Here are 11 crystals of space group Pmm2. The columns show effective electron mass and band gap. These are calculated values. The method is PBEsol, and the program is SIESTA. The structures came from an earlier relaxation. That relaxation used PBE.

| crystal | electron mass (mₑ) | band gap (eV) |
|---|---|---|
| ZnCdTe2 | 0.06 | 0.751 |
| Zn5CdO6 | 0.09 | 0.439 |
| Al3AsP2 | 0.30 | 1.164 |
| YScAl2N4 | 0.34 | 0.713 |
| Si3SnO8 | 0.35 | 2.856 |
| HfSnPb2O6 | 0.43 | 1.976 |
| ZrSnPb2O6 | 0.46 | 1.944 |
| Ta3NbO10 | 0.55 | 1.583 |
| TaNbO5 | 0.56 | 1.462 |
| TiSnPb2O6 | 0.60 | 1.660 |
| SrHf2SnO6 | 1.31 | 3.084 |

SrHf2SnO6 has the largest effective electron mass in the table, at 1.31 mₑ. ZnCdTe2 has the smallest, at 0.06 mₑ. The effective electron mass tends to follow the band gap. Crystals whose band gap is larger mostly have an effective electron mass that is larger. Si3SnO8 and TaNbO5 break this trend. Si3SnO8 has the larger band gap of the two, 2.856 eV against 1.462 eV. Yet its effective electron mass is smaller: 0.35 mₑ against 0.56 mₑ. Here the effective electron mass drops steadily: TiSnPb2O6 0.60 mₑ, ZrSnPb2O6 0.46 mₑ, HfSnPb2O6 0.43 mₑ. The only change is one element, going down its group.

Measured band gaps are usually larger than those from PBEsol.